Density of states near the Fermi level and volume per atom of crystals of space group P4mm, computed values

All density of states near the Fermi level and volume per atom values for the 11 crystals of space group P4mm below were calculated in VASP at the LDA level. Calculations of this kind do not show whether all of these crystals can actually be made, and some of them exist only on paper.

```
crystal     DOS within 0.2 eV of the Fermi level (states/eV per atom)  volume per atom (Å³)
Hf3Ag3Sn2                                                       0.327                18.900
BaZrAg2Sb4                                                      0.371                24.738
BaHfAg2Sb4                                                      0.377                24.584
Zr3Ag3Sn2                                                       0.421                19.308
BaTiAg2Sb4                                                      0.533                24.165
Ti2CuPt                                                         0.626                14.256
Co3Pd3Sb2                                                       0.732                13.717
TiRu2MoN2                                                       0.773                11.473
TiFeRhRe                                                        0.952                13.133
TiFeNiRe                                                        1.274                12.296
MnFe3CoNi                                                       1.558                 9.897
```

The density of states near the Fermi level and the volume per atom tend to move in opposite directions: where the density of states near the Fermi level is higher, the volume per atom is mostly smaller. This is not without exceptions. BaHfAg2Sb4, whose density of states near the Fermi level of 0.377 states/eV per atom is higher than that of Hf3Ag3Sn2 (0.327 states/eV per atom), has a volume per atom of 24.584 Å³, which is larger than the 18.900 Å³ of Hf3Ag3Sn2. Along the series BaTiAg2Sb4 0.533 states/eV per atom, BaZrAg2Sb4 0.371 states/eV per atom, BaHfAg2Sb4 0.377 states/eV per atom, the density of states near the Fermi level does not change in one direction all the way.